The table below gives the volume per atom, formation energy and density of states near the Fermi level of 10 crystals of three elements, calculated with HSE06 in the unnamed code.

```
crystal	volume per atom (Å³)	formation energy (eV/atom)	DOS within 0.2 eV of the Fermi level (states/eV per atom)
MgSn2Bi2 (R-3m)	29.888	0.004	0.3
Lu2BiP (P4/nmm)	28.781	-0.984	0.1
GeSnAs2 (I-42d)	25.239	0.168	0.1
Sc2AlSi2 (Immm)	17.430	-0.756	0.4
Mg2InN (R-3m)	17.097	-0.471	0.2
TaMoSi (P-62m)	15.110	-0.630	0.2
NiPtSi2 (Pmn2_1)	13.459	-0.650	0.2
Al2CoIr (Heusler)	12.372	-0.826	0.2
TiCo2Si2 (I4/mmm)	12.363	-0.460	0.3
NbV3C4 (Pm-3m)	9.367	-0.514	0.4
```

Of the crystals listed, GeSnAs2 has the highest formation energy (0.168 eV/atom) and Lu2BiP the lowest formation energy (-0.984 eV/atom). Judged from this table, volume per atom and formation energy are not related in any obvious manner.